The mean nearest-neighbour distance and density in this table belong to 11 crystals that contain nitrogen and result from calculations with PET-OMAD-S in UPET. The formula alone fixes the mean atomic mass, so this column does not come from the calculations. Whether all of these crystals can be made is a question these calculations do not answer. Some exist only on paper.

| crystal | structure | mean atomic mass (u) | mean nearest-neighbour distance (Å) | density (g/cm³) |
|---|---|---|---|---|
| Sc2InN3 | Immm | 41.13 | 2.221 | 5.9 |
| TiW3N4 | P-6m2 | 81.93 | 2.135 | 13.8 |
| Sc2AlN3 | Cmc2_1 | 26.49 | 1.965 | 3.6 |
| GaB3As2N2 | Amm2 | 35.00 | 1.796 | 5.1 |
| Hf3AlN | Cmcm | 115.29 | 2.349 | 11.7 |
| AlGa3As2N2 | Cmm2 | 51.75 | 2.102 | 5.3 |
| Y9Sc2InN12 | C2/m | 48.87 | 2.356 | 6.0 |
| HfZnN2 | I4_1/amd | 67.97 | 2.182 | 10.2 |
| GaBPN | P3m1 | 31.38 | 1.772 | 4.5 |
| Nb4CS2N | P-3m1 | 57.72 | 2.277 | 7.3 |
| Zr5HfAl2N2 | Amm2 | 71.66 | 2.371 | 7.0 |

Of all entries, TiW3N4 shows the highest density (13.8 g/cm³) and Sc2AlN3 the lowest (3.6 g/cm³). In general, a higher mean atomic mass goes with a higher density in this table.

The tendency breaks for Hf3AlN and TiW3N4. With 115.29 u against 81.93 u, the mean atomic mass of Hf3AlN is higher, yet its density (11.7 g/cm³) is lower than that of TiW3N4 (13.8 g/cm³). The volume per atom decides the comparison here. It reaches 16.4 Å³ in Hf3AlN but only 9.9 Å³ in TiW3N4, so Hf3AlN ends up less dense even with its heavier atoms. The mean density is 5.0 g/cm³ for the 3 crystals that contain gallium and 8.2 g/cm³ for the rest.